Net spin moment per atom and density of states near the Fermi level of crystals that contain chromium

The table lists the net spin moment per atom and density of states near the Fermi level of 9 crystals that contain chromium, calculated with r2SCAN in VASP 6.6.1. Before these calculations, the structures had been relaxed with another method, PBE. The mean atomic mass follows from the chemical formula alone and did not need any calculation.

```json
[
  {"crystal": "NaCrN2", "structure": "I-42d", "net moment per atom (μB)": 0.2, "mean atomic mass (u)": 26, "DOS within 0.2 eV of the Fermi level (states/eV per atom)": 0.3},
  {"crystal": "Ta3VCrC5", "structure": "R3m", "net moment per atom (μB)": 0.2, "mean atomic mass (u)": 71, "DOS within 0.2 eV of the Fermi level (states/eV per atom)": 0.3},
  {"crystal": "Hf4Cr2BN", "structure": "P-3m1", "net moment per atom (μB)": 0.6, "mean atomic mass (u)": 105, "DOS within 0.2 eV of the Fermi level (states/eV per atom)": 0.8},
  {"crystal": "MnCrAs2", "structure": "P-3m1", "net moment per atom (μB)": 1.6, "mean atomic mass (u)": 64, "DOS within 0.2 eV of the Fermi level (states/eV per atom)": 0.4},
  {"crystal": "Zr2CrB2", "structure": "P4/mbm", "net moment per atom (μB)": 0.3, "mean atomic mass (u)": 51, "DOS within 0.2 eV of the Fermi level (states/eV per atom)": 0.6},
  {"crystal": "Ti2CrN3", "structure": "P-3m1", "net moment per atom (μB)": 0.4, "mean atomic mass (u)": 32, "DOS within 0.2 eV of the Fermi level (states/eV per atom)": 0.4},
  {"crystal": "CrFeAs2", "structure": "P-3m1", "net moment per atom (μB)": 1.2, "mean atomic mass (u)": 64, "DOS within 0.2 eV of the Fermi level (states/eV per atom)": 1.0},
  {"crystal": "BaCrSb2", "structure": "I4/mmm", "net moment per atom (μB)": 0.0, "mean atomic mass (u)": 108, "DOS within 0.2 eV of the Fermi level (states/eV per atom)": 0.7},
  {"crystal": "CrTeC", "structure": "Pmn2_1", "net moment per atom (μB)": 0.7, "mean atomic mass (u)": 64, "DOS within 0.2 eV of the Fermi level (states/eV per atom)": 0.3}
]
```

Of all the crystals listed, MnCrAs2 has the largest net spin moment per atom (1.6 μB) and BaCrSb2 the smallest (0.0 μB). Sorting by density of states near the Fermi level does not bring the net spin moment per atom into any recognisable order for this set.